### Ionisation energy and band gap in a set of films with (11-20) faces that contain sulfur

I calculated the ionisation energy and band gap of 7 films with (11-20) faces that contain sulfur with WC in GPAW and list the results in the table below. All structures were relaxed with PBEsol prior to the calculations reported here.

```
crystal             crystal structure                     film  ionisation energy (eV)  band gap (eV)
Ca2SF2(11-20)                       –  10 Å, Ca at the surface                   4.631            3.2
BaCaS2(11-20)                    R-3m                    4.2 Å                   4.493            2.9
NaBiS2(11-20)                    R-3m                    4.0 Å                   4.871            2.3
Ca6Pb4S5F10(11-20)                  –  10 Å, Pb at the surface                   4.987            2.3
Mg3Te2S(11-20)                  P-3m1                    4.0 Å                   5.210            1.7
InTlS2(11-20)                    R-3m                    3.8 Å                   5.721            1.6
Mg3HgTe2S2(11-20)                P3m1                   10.8 Å                   5.271            1.5
```

The ionisation energy ranges from 4.493 eV for BaCaS2(11-20) to 5.721 eV for InTlS2(11-20). I observe a tendency for the ionisation energy to decrease as the band gap increases, with some exceptions. An exception is found for Ca2SF2(11-20) and BaCaS2(11-20): the band gap of Ca2SF2(11-20) is larger (3.2 eV against 2.9 eV), yet its ionisation energy is higher (4.631 eV against 4.493 eV). The mean ionisation energy is 4.704 eV for the 3 crystals that contain calcium and 5.268 eV for those that do not.